**Computed values for crystals of three elements: minimum direct gaps**

Using PBE0 as implemented in PySCF, the minimum direct gaps were computed for 8 crystals of three elements. The table summarizes these values. All structures had first been relaxed using PBE+D3(BJ), and these calculations start from the relaxed geometries. The column for mean atomic mass comes from the chemical formula alone and not from the calculations.

| crystal | minimum direct gap (eV) | mean atomic mass (u) |
|---|---|---|
| MoTeS (R3m) | 2.542 | 85.2 |
| LiAlBr4 (P-4m2) | 2.326 | 58.9 |
| LiAlI4 (P-4m2) | 1.404 | 90.3 |
| BiSbTe3 (R3m) | 0.777 | 142.7 |
| W2SeS3 (P3m1) | 2.642 | 90.5 |
| LiAlCl4 (P-4m2) | 3.723 | 29.3 |
| Al4Se3S (P3m1) | 3.800 | 47.1 |
| PtSnS4 (P3m1) | 2.971 | 73.7 |

The minimum direct gap ranges from 0.777 eV for BiSbTe3 to 3.800 eV for Al4Se3S. Crystals with a higher mean atomic mass tend to have a smaller minimum direct gap, although the relation is not strict. A case that does not fit is that of W2SeS3 and LiAlBr4. The mean atomic mass is 90.5 u for W2SeS3 and 58.9 u for LiAlBr4, and the minimum direct gap is 2.642 eV and 2.326 eV, so the crystal with the higher mean atomic mass here has the larger minimum direct gap.